# Crystals that contain sulfur: computed mean nearest-neighbour distance and minimum optical phonon frequency

We calculate the mean nearest-neighbour distance and minimum optical phonon frequency of 12 crystals that contain sulfur with MACE-MPA-0, using MACE, and collect the results in the table below. The mean atomic mass does not come from the calculations. It follows from the formula.

| crystal | mean nearest-neighbour distance (Å) | min. optical phonon at Γ (cm⁻¹) | mean atomic mass (u) |
|---|---|---|---|
| LiSbS2 (P3m1) | 2.50 | 98.5 | 48.2 |
| HfSiS (P4/nmm) | 2.60 | 95.6 | 79.5 |
| YNbSN2 (P-6m2) | 2.23 | 58.6 | 48.4 |
| Pb6Te2Se3S (P3m1) | 3.14 | 18.9 | 147.3 |
| In4TeSe2S (Cm) | 2.82 | -35.6 | 97.1 |
| Pb6TeSe4S (P-6m2) | 3.03 | -40.6 | 143.2 |
| Ta2S5 (Pmm2) | 2.35 | -79.8 | 74.6 |
| NbSO (Pmn2_1) | 2.14 | -90.2 | 47.0 |
| Ge5SeS4 (Immm) | 2.72 | -93.6 | 57.0 |
| SrAl2B2S7 (R32) | 2.00 | -97.3 | 32.3 |
| VPbS3 (P6_3/mmc) | 2.53 | -110.1 | 70.9 |
| In2GeTe2S2 (I-4m2) | 2.68 | -131.1 | 88.8 |

LiSbS2 gives the highest minimum optical phonon frequency, 98.5 cm⁻¹. At the other end, In2GeTe2S2 gives -131.1 cm⁻¹. Comparing the mean atomic mass with the minimum optical phonon frequency, we see no consistent pattern. A negative value in the frequency column marks an imaginary mode. Where such a mode appears, the structure does not remain stable in this form.